The table below gives the work function, mean nearest-neighbour distance and band gap of 10 films with (010) faces that contain sulfur, calculated with PBE in VASP 6.6.1.

| crystal | crystal structure | film | work function (eV) | mean nearest-neighbour distance (Å) | band gap (eV) |
|---|---|---|---|---|---|
| Zn3Be9S2O10(010) | – | 10 Å, S at the surface | 4.97 | 1.7285 | 0.0 |
| ZrCS(010) | C2/m | 5.4 Å | 3.77 | 1.9414 | 0.0 |
| Nb2CS(010) | Imm2 | 4.8 Å | 4.42 | 2.2444 | 0.0 |
| ZnCuS2(010) | Pmc2_1 | 19.5 Å | 5.66 | 2.2790 | 0.0 |
| CuAgS2(010) | P2_1/c | 4.7 Å | 5.95 | 2.2958 | 0.0 |
| HfTiS4(010) | Pc | 6.0 Å | 5.60 | 2.4018 | 0.0 |
| Co3Te4S2(010) | – | 9 Å, S at the surface | 5.02 | 2.4023 | 0.0 |
| TeS(010) | – | 9 Å, S at the surface | 5.58 | 2.5179 | 0.0 |
| InS(010) | Pnnm | 10.7 Å | 4.25 | 2.5791 | 0.0 |
| Pb6Se5S(010) | C2/m | 6.6 Å | 4.39 | 2.9909 | 0.0 |

In this table the mean nearest-neighbour distance and the work function show no clear relation.